**The formation energy and elastic constant C12 of crystals that contain titanium from calculation**

We calculated the formation energy and elastic constant C12 of 9 crystals that contain titanium with PBEsol in GPAW 26.7.0. The table collects the results.

| crystal | structure | formation energy (eV/atom) | C12 (GPa) |
|---|---|---|---|
| HfTiCl6 | Fm-3m | −1.63 | 9.0 |
| TiAl3 | Cu3Au type | −0.38 | 70.8 |
| TiNiGe | half-Heusler | −0.75 | 110.0 |
| TiCu | P3m1 | 0.09 | 112.1 |
| TiVC2 | P-4m2 | 0.01 | 141.0 |
| Ti2CuRu | P4/mmm | −0.39 | 148.2 |
| TiO2 | I4_1/amd | −3.11 | 154.3 |
| TiNi | CsCl type | −0.37 | 168.3 |
| Ti3Pd5 | P4/mmm | −0.63 | 201.7 |

The formation energy ranges from −3.11 eV/atom for TiO2 to 0.09 eV/atom for TiCu. The data show no clear connection between the elastic constant C12 and the formation energy.